## Table of Fermi velocity and density of states near the Fermi level for crystals of two elements

The Fermi velocity and density of states near the Fermi level were calculated for 15 crystals of two elements. The method is PBE. The program is CP2K 2026.2. Relaxation of the structures was done earlier, with LDA. The calculations do not give the mean atomic mass. The formula does.

\begin{tabular}{lrrrr}
\hline
crystal & structure & mean Fermi velocity (×10⁵ m/s) & mean atomic mass (u) & DOS within 0.2 eV of the Fermi level (states/eV per atom) \\
\hline
TaW & Cmmm & 6.871 & 182.39 & 0.69 \\
NbW & Cmmm & 8.188 & 138.37 & 0.57 \\
WAs & I4\_1md & 4.222 & 129.38 & 0.61 \\
Zr2Au & I4/mmm & 4.476 & 126.47 & 0.52 \\
WMo2 & CdI2 type & 7.816 & 125.25 & 0.55 \\
Ce3Ga & Cu3Au type & 1.196 & 122.52 & 2.96 \\
Pd3Te & Fm-3m & 6.840 & 111.72 & 0.43 \\
MoAs & I4\_1md & 3.642 & 85.44 & 0.68 \\
CoMo2 & fluorite & 3.427 & 83.61 & 1.24 \\
MnFe3 & Cmmm & 3.010 & 55.62 & 1.63 \\
NbC & rock salt & 8.354 & 52.46 & 0.35 \\
CoSi2 & fluorite & 7.664 & 38.37 & 0.33 \\
NiSi2 & fluorite & 6.626 & 38.29 & 0.29 \\
Al3Co & Cu3Au type & 5.603 & 34.97 & 0.36 \\
VO & rock salt & 4.638 & 33.47 & 1.09 \\
\hline
\end{tabular}

The Fermi velocity and the density of states near the Fermi level tend to move in opposite directions. A higher Fermi velocity mostly goes with a lower density of states near the Fermi level. Compare TaW and Zr2Au. TaW has a higher Fermi velocity, 6.871 ×10⁵ m/s against 4.476 ×10⁵ m/s. Yet its density of states near the Fermi level is higher, 0.69 states/eV per atom against 0.52 states/eV per atom. The trend likewise fails for NbW and NiSi2. With 8.188 ×10⁵ m/s, NbW has a higher Fermi velocity than NiSi2 at 6.626 ×10⁵ m/s. But NbW has a higher density of states near the Fermi level: 0.57 states/eV per atom against 0.29 states/eV per atom. The Fermi velocity ranges from 1.196 ×10⁵ m/s for Ce3Ga to 8.354 ×10⁵ m/s for NbC.